For this exercise we calculated the minimum optical phonon frequency and Poisson's ratio of 7 crystals that contain oxygen with SevenNet-l3i5, using SevenNet 0.13.0, and collected the results in the table.

| crystal | min. optical phonon at Γ (cm⁻¹) | Poisson's ratio |
|---|---|---|
| CsLaBi2O7 (P4/mmm) | 33.1 | 0.3061 |
| Ti2Se2O (P-6m2) | 56.2 | 0.3163 |
| NaLaTiO4 (I4mm) | 62.6 | 0.3184 |
| Ce3ZrO8 (P4/mmm) | 50.1 | 0.3233 |
| LaLuTa2O8 (P2) | 39.4 | 0.3271 |
| Hf3WO8 (Immm) | 63.8 | 0.3477 |
| ZrSiN2O (Cc) | 120.0 | 0.3560 |

Compare the Poisson's ratio with the minimum optical phonon frequency: where one is higher, the other is usually higher too. The tendency does not hold for LaLuTa2O8 and Ti2Se2O. The Poisson's ratio of LaLuTa2O8 is higher, 0.3271 against 0.3163, but its minimum optical phonon frequency, 39.4 cm⁻¹, is lower than that of Ti2Se2O, 56.2 cm⁻¹.